The surface energy and mean nearest-neighbour distance of 19 films with (11-20) faces that contain sulfur follow, all computed in UPET 0.3.1 with PET-MAD-S 1.6.

```
crystal             crystal structure   film  surface energy (J/m²)  mean nearest-neighbour distance (Å)
Nb2CS(11-20)                 P6_3/mmc  4.9 Å                   2.01                                2.229
TaInS2(11-20)                   P-6m2  6.7 Å                   1.07                                2.514
In2CS(11-20)                      R3m  3.8 Å                   0.72                                2.197
ZnCuS2(11-20)                    P3m1  5.6 Å                   0.57                                2.217
ZnS(11-20)                        R3m  5.7 Å                   0.55                                2.269
ZnCdHgS3(11-20)                  P3m1  6.1 Å                   0.39                                2.382
Zn3Se2S(11-20)                   P3m1  4.0 Å                   0.38                                2.312
ZnCdSeS(11-20)                    R3m  4.1 Å                   0.36                                2.337
ZnAlInS4(11-20)                   R3m  4.0 Å                   0.35                                2.336
LiNbS3(11-20)                     R3c  9.5 Å                   0.32                                2.306
Cd3Hg2Se2S3(11-20)                R3m  8.6 Å                   0.31                                2.513
Zn3Hg2SeS4(11-20)                 R3m  7.9 Å                   0.30                                2.357
Pb5Te2S3(11-20)                  R-3m  8.6 Å                   0.25                                2.804
KInS2(11-20)                     R-3m  3.9 Å                   0.23                                2.669
Pb4SeS3(11-20)                   R-3m  4.2 Å                   0.22                                2.722
InTlS2(11-20)                    R-3m  3.8 Å                   0.21                                2.641
CdHgTeS(11-20)                   P3m1  6.6 Å                   0.19                                2.538
SnPbSeS(11-20)                    R3m  8.5 Å                   0.19                                2.688
ZnHgSeS(11-20)                   P3m1  8.0 Å                   0.17                                2.395
```

Sorting by mean nearest-neighbour distance roughly reverses the order by surface energy: the larger the mean nearest-neighbour distance, the lower the surface energy, on the whole. Exceptions exist, among them TaInS2(11-20) and LiNbS3(11-20). The mean nearest-neighbour distance of TaInS2(11-20) is larger (2.514 Å versus 2.306 Å), while its surface energy is higher (1.07 J/m² versus 0.32 J/m²).

Compare TaInS2(11-20) and CdHgTeS(11-20). Their mean nearest-neighbour distances nearly match at 2.514 Å and 2.538 Å, while their surface energies stand clearly apart at 1.07 J/m² and 0.19 J/m². The surface energy is highest for Nb2CS(11-20), at 2.01 J/m², and lowest for ZnHgSeS(11-20), at 0.17 J/m².